All values in the table come from HSE06 calculations in the unnamed plane-wave code, and they cover the change in volume per atom, density of states near the Fermi level, distance to the site's neighbours and substitution energy of 9 selenium-doped crystals.

| crystal | crystal structure | defect | change in volume (%) | DOS within 0.4 eV of the Fermi level (states/eV per atom) | mean distance to neighbours (Å) | substitution energy (eV) |
|---|---|---|---|---|---|---|
| Nb4O5 | P4_2/nmc | Se-doped, cell of 36 atoms | 3.50 | 0.18 | 2.427 | 5.64 |
| Ti2AlN | P6_3/mmc | Se-doped, cell of 32 atoms | 4.48 | 0.34 | 2.307 | 5.04 |
| Ti2InN | P6_3/mmc | Se-doped, cell of 32 atoms | 4.91 | 0.38 | 2.356 | 3.89 |
| Cu2GeS3 | Imm2 | Se-doped, cell of 30 atoms | 1.09 | 0.01 | 2.391 | 0.28 |
| GaTe | rock salt | Se-doped, cell of 32 atoms | −1.13 | 0.34 | 2.829 | −0.17 |
| BaZnSnSb2 | Cmc2_1 | Se-doped, cell of 30 atoms | −0.82 | 0.14 | 3.165 | −0.56 |
| NbTe2 | C2/m | Se-doped, cell of 27 atoms | −0.58 | 0.33 | 2.590 | −0.56 |
| In8As5N3 | I-4m2 | Se-doped, cell of 32 atoms | 0.47 | 0.07 | 2.704 | −0.93 |
| In7Sb2As5 | C2/m | Se-doped, cell of 28 atoms | −0.95 | 0.39 | 2.896 | −1.47 |

There is a tendency for a larger change in volume per atom to come with a smaller distance to the site's neighbours. Compare Se-doped BaZnSnSb2 with Se-doped GaTe. The change in volume per atom of Se-doped BaZnSnSb2 is larger (−0.82 % against −1.13 %), and still its distance to the site's neighbours of 3.165 Å is larger than that of Se-doped GaTe, which is 2.829 Å. Se-doped BaZnSnSb2 has the largest distance to the site's neighbours in the table, at 3.165 Å, and Se-doped Ti2AlN the smallest, at 2.307 Å. Averaged over the 3 crystals that contain nitrogen, the distance to the site's neighbours comes to 2.456 Å. For the rest it is 2.716 Å. These are neutral defects. The energies assume the atoms are exchanged with the pure elements.